### Values of maximum zone-centre phonon frequency without LO shift, volume per atom and Young's modulus across crystals that contain nitrogen

For 8 crystals that contain nitrogen, the maximum zone-centre phonon frequency without LO shift, volume per atom and Young's modulus were calculated with PET-MAD-S 1.6 using UPET 0.3.1 and are given below.

| crystal | structure | max. phonon at Γ, no LO shift (cm⁻¹) | volume per atom (Å³) | Young's modulus (GPa) |
|---|---|---|---|---|
| YScIn2N4 | P3m1 | 631.98 | 15.8 | 105 |
| YSc2GaN4 | R3m | 672.26 | 11.6 | 267 |
| Zr2HfNb2N5 | Cm | 544.10 | 11.6 | 291 |
| Zr3HfTiN5 | Cm | 535.35 | 11.6 | 333 |
| Sc3AlN4 | Pm-3m | 560.71 | 10.7 | 409 |
| Hf2TiC2N | I4mm | 693.24 | 11.5 | 413 |
| Ti3Mo3C2N4 | P3m1 | 625.31 | 10.1 | 430 |
| Ta2WN3 | P-62m | 758.37 | 11.2 | 440 |

Ta2WN3 has the highest Young's modulus in the table at 440 GPa, while YScIn2N4 has the lowest at 105 GPa. In most cases, the Young's modulus is lower where the volume per atom is larger. Hf2TiC2N departs from this trend: its volume per atom of 11.5 Å³ exceeds the 10.7 Å³ of Sc3AlN4, yet its Young's modulus of 413 GPa is higher than the 409 GPa of Sc3AlN4.